Calculated change in volume per atom and distance to the site's neighbours of point defects in crystals that contain hafnium

The table below gives the change in volume per atom and distance to the site's neighbours of 12 point defects in crystals that contain hafnium, calculated with PBEsol in the unnamed code.

```
crystal	crystal structure	defect	change in volume (%)	mean distance to neighbours (Å)
Hf3GaC	Cmcm	5.56% Mn	-1.45	2.1196
Hf3Ge3N8	Imm2	12.5% C	2.42	2.1267
Hf3VN4	Cmmm	C-doped, cell of 32 atoms	0.55	2.1900
Hf5VC2N4	Cm	Ti-doped, cell of 36 atoms	-0.88	2.2025
HfNb3O6	R-3	Y-doped, cell of 40 atoms	1.10	2.2091
Hf5NbC6	P-3m1	W-doped, cell of 48 atoms	-0.39	2.2204
HfTiTa2Nb2C6	P3m1	Mo-doped, cell of 48 atoms	-0.77	2.2325
Hf4TiN5	I4/mmm	Nb-doped, cell of 50 atoms	-0.30	2.2431
HfO2	Pca2_1	6.25% Y	1.29	2.2655
HfN	rock salt	3.7% Mn	-0.31	2.2738
YZrHf2	Pmm2	12.5% W	-2.08	3.1601
HfW2	cubic Laves	Na-doped, cell of 24 atoms	0.10	3.1729
```

The largest change in volume per atom belongs to Hf3Ge3N8 with 12.5% C (2.42 %), and the smallest change in volume per atom to YZrHf2 with 12.5% W (−2.08 %). Across these crystals, the distance to the site's neighbours and the change in volume per atom vary without any clear relation to each other. Taking separately the 4 crystals that contain carbon, I find a mean change in volume per atom of −0.87 %, compared with 0.35 % for the other crystals.